# Computed mean nearest-neighbour distance and surface energy for films with (11-20) faces

This table contains mean nearest-neighbour distance and surface energy of 8 films with (11-20) faces, computed at the PET-MAD-S 1.6 level with UPET.

<table>
<tr><th>crystal</th><th>crystal structure</th><th>film</th><th>mean nearest-neighbour distance (Å)</th><th>surface energy (J/m²)</th></tr>
<tr><td>LaCuO2(11-20)</td><td>R-3m</td><td>7.6 Å</td><td>1.916</td><td>0.82</td></tr>
<tr><td>Al2GaAs2P(11-20)</td><td>P3m1</td><td>7.9 Å</td><td>2.383</td><td>0.84</td></tr>
<tr><td>AlGaSbP(11-20)</td><td>R3m</td><td>6.1 Å</td><td>2.419</td><td>0.70</td></tr>
<tr><td>Al2BiAs(11-20)</td><td>R3m</td><td>6.4 Å</td><td>2.522</td><td>0.55</td></tr>
<tr><td>Sn2SeS(11-20)</td><td>R-3m</td><td>6.2 Å</td><td>2.717</td><td>0.54</td></tr>
<tr><td>Sc2InN3(11-20)</td><td>P3m1</td><td>5.2 Å</td><td>2.047</td><td>1.68</td></tr>
<tr><td>Ca2NCl(11-20)</td><td>R-3m</td><td>7.2 Å</td><td>2.403</td><td>1.01</td></tr>
<tr><td>Pb3SeS2(11-20)</td><td>P-3m1</td><td>6.3 Å</td><td>2.763</td><td>0.62</td></tr>
</table>

Crystals with a larger mean nearest-neighbour distance mostly have a lower surface energy. Not all crystals follow this pattern. For Ca2NCl(11-20), the mean nearest-neighbour distance is 2.403 Å and thus larger than the 1.916 Å of LaCuO2(11-20), while the surface energy of Ca2NCl(11-20) (1.01 J/m²) is higher than that of LaCuO2(11-20) (0.82 J/m²). Pb3SeS2(11-20) shows the largest mean nearest-neighbour distance of the table and LaCuO2(11-20) the smallest.